### Computed distance to the site's neighbours and change in volume per atom for point defects in crystals that contain tellurium

For 6 point defects in crystals that contain tellurium, the distance to the site's neighbours and change in volume per atom were calculated with optB86b-vdW in VASP. The results are given in the following table.

```
crystal    crystal structure                                                                defect  mean distance to neighbours (Å)  change in volume (%)
WTeSe                  P-6m2                                            Mo-doped, cell of 24 atoms                             2.71                   0.0
NbAu3Te4               P-43m                                            Bi-doped, cell of 32 atoms                             2.81                  -0.2
Hf2TeSe2S               P3m1  Br-doped, +1.2% biaxial strain in the (0001) plane, cell of 24 atoms                             2.81                   0.9
Bi2TeSe2                R-3m                                                                25% As                             2.84                  -2.2
NbTe2              CdI2 type                                                                25% Bi                             3.00                  -0.3
SnSb2Te4                R-3m                                            Bi-doped, cell of 28 atoms                             3.17                   0.4
```

The values of change in volume per atom do not follow those of distance to the site's neighbours in any recognizable pattern here.